# Calculated mean nearest-neighbour distance and surface energy for films with (001) faces

This table holds mean nearest-neighbour distance and surface energy of 17 films with (001) faces. Each value is an EAM result from LAMMPS 22 Jul 2025.

\begin{tabular}{lrrrr}
\hline
crystal & crystal structure & film & mean nearest-neighbour distance (Å) & surface energy (J/m²) \\
\hline
Al4Ni3(001) & C2/m & 9.1 Å & 2.39 & 1.6 \\
Fe3Ni4(001) & C2/m & 5.8 Å & 2.42 & 1.9 \\
Fe(001) & bcc & 18.5 Å & 2.47 & 1.8 \\
FeCo2(001) & Cmcm & 8.1 Å & 2.48 & 1.8 \\
Al2Cu3(001) & C2/m & 8.6 Å & 2.51 & 1.6 \\
Cu3Au2(001) & C2/m & 11.1 Å & 2.56 & 1.5 \\
NiPd(001) & Pmmn & 21.6 Å & 2.56 & 1.8 \\
CuAg(001) & P2\_1/m & 6.0 Å & 2.58 & 1.1 \\
ReW2(001) & Fmmm & 19.9 Å & 2.68 & 2.5 \\
Pt(001) & fcc & 11.7 Å & 2.71 & 1.7 \\
WMo(001) & Imma & 13.3 Å & 2.72 & 2.4 \\
Au4Pd(001) & C2/m & 6.0 Å & 2.73 & 1.2 \\
WMo2(001) & I4/mmm & 4.7 Å & 2.74 & 2.4 \\
Au2Pd(001) & Cmcm & 10.3 Å & 2.77 & 1.2 \\
AgAu4(001) & C2/m & 18.4 Å & 2.80 & 1.3 \\
AlAg8(001) & I4/mmm & 4.1 Å & 2.81 & 1.0 \\
Ta(001) & bcc & 16.6 Å & 2.84 & 2.3 \\
\hline
\end{tabular}

The surface energy ranges from 1.0 J/m² for AlAg8(001) to 2.5 J/m² for ReW2(001). Sorting by mean nearest-neighbour distance does not bring out any clear order in surface energy. Similar mean nearest-neighbour distance does not mean similar surface energy. For WMo(001) and Au4Pd(001), the mean nearest-neighbour distance is 2.72 Å and 2.73 Å, the surface energy 2.4 J/m² and 1.2 J/m². Mean surface energy: 2.4 J/m² for the 3 crystals that contain tungsten, 1.6 J/m² for the others.